### Computed effective electron mass and density for crystals that contain sulfur

This table gives calculated values, not measured ones: the effective electron mass and density of 11 crystals that contain sulfur, obtained with AM05+U in VASP. The mean atomic mass column derives from the formula of each crystal, not from the calculations.

| crystal | structure | electron mass (mₑ) | density (g/cm³) | mean atomic mass (u) |
|---|---|---|---|---|
| Mg2Zn2SeS3 | P3m1 | 0.209 | 3.4 | 44.32 |
| ScAlCuAgS4 | I-4 | 1.422 | 3.8 | 46.45 |
| Al2CuAgS4 | I-42m | 0.227 | 3.8 | 44.20 |
| NbCu3S4 | P-43m | 1.160 | 4.2 | 51.47 |
| NbAg3S4 | P-43m | 1.413 | 4.3 | 68.09 |
| Zn2Cd2SeS3 | P3m1 | 0.149 | 4.9 | 66.34 |
| Zn3CdSe2S2 | P3m1 | 0.139 | 5.0 | 66.33 |
| GaCuSeS | Cc | 0.129 | 5.1 | 61.08 |
| Zn2Pb2SeS3 | P3m1 | 0.717 | 5.7 | 90.04 |
| Zn3HgSe2S2 | P3m1 | 0.111 | 5.8 | 77.35 |
| Zn2Hg2SeS3 | P3m1 | 0.068 | 6.4 | 88.39 |

ScAlCuAgS4 has the largest effective electron mass in the table, at 1.422 mₑ, and Zn2Hg2SeS3 the smallest, at 0.068 mₑ. A higher density tends to go with a smaller effective electron mass in this table. The tendency does not hold between NbAg3S4 and Mg2Zn2SeS3: the density is 4.3 g/cm³ for NbAg3S4 and 3.4 g/cm³ for Mg2Zn2SeS3, but the effective electron mass is 1.413 mₑ for NbAg3S4 and 0.209 mₑ for Mg2Zn2SeS3, so NbAg3S4 has the larger effective electron mass.